# Mean nearest-neighbour distance, transverse speed of sound and minimum optical phonon frequency of crystals that contain mercury

Using SevenNet and SevenNet-0+D3(BJ), we calculated the mean nearest-neighbour distance, transverse speed of sound and minimum optical phonon frequency of 15 crystals that contain mercury, and the table that follows lists them for each crystal.

```
crystal        structure  mean nearest-neighbour distance (Å)  transverse speed of sound (km/s)  min. optical phonon at Γ (cm⁻¹)
Li2HgGeO4         C222_1                                1.880                             1.956                            22.26
Hg3PBrO4           P2_13                                1.949                             0.820                            16.10
MgHg3O4               Pm                                2.121                             1.083                            14.13
Be2HgSeS2           Imm2                                2.191                             2.308                            56.52
Zn5HgSe2S4            Cm                                2.375                             2.069                            33.03
AlHgAsSe             R3m                                2.462                             1.715                            44.64
Mg2HgSeS2           Imm2                                2.485                             1.835                            47.36
In2HgS4              I-4                                2.497                             1.563                            48.36
ZnHg2Se3              C2                                2.518                             1.201                            30.02
CdHg4S5            I-4m2                                2.559                             1.087                            15.17
Cd2HgSeS2           Imm2                                2.569                             1.294                            21.73
Zn2CdHgTe2Se2       Cmm2                                2.577                             1.372                            28.77
CdHgTeS             P3m1                                2.617                             0.881                            22.39
MgCd2HgTe4            Pm                                2.800                             1.196                            20.59
CdHg4Te5           I-4m2                                2.835                             0.988                            10.52
```

On the whole, the minimum optical phonon frequency rises along with the transverse speed of sound: where the transverse speed of sound is higher, the minimum optical phonon frequency is usually higher too. Contrary to this tendency, Li2HgGeO4 has a higher transverse speed of sound than In2HgS4 (1.956 km/s against 1.563 km/s), while its minimum optical phonon frequency is lower (22.26 cm⁻¹ against 48.36 cm⁻¹). Averaged over the 7 crystals that contain selenium, the minimum optical phonon frequency comes to 37.44 cm⁻¹, compared with 21.19 cm⁻¹ for the rest of the table. The minimum optical phonon frequency is highest for Be2HgSeS2, at 56.52 cm⁻¹, and lowest for CdHg4Te5, at 10.52 cm⁻¹.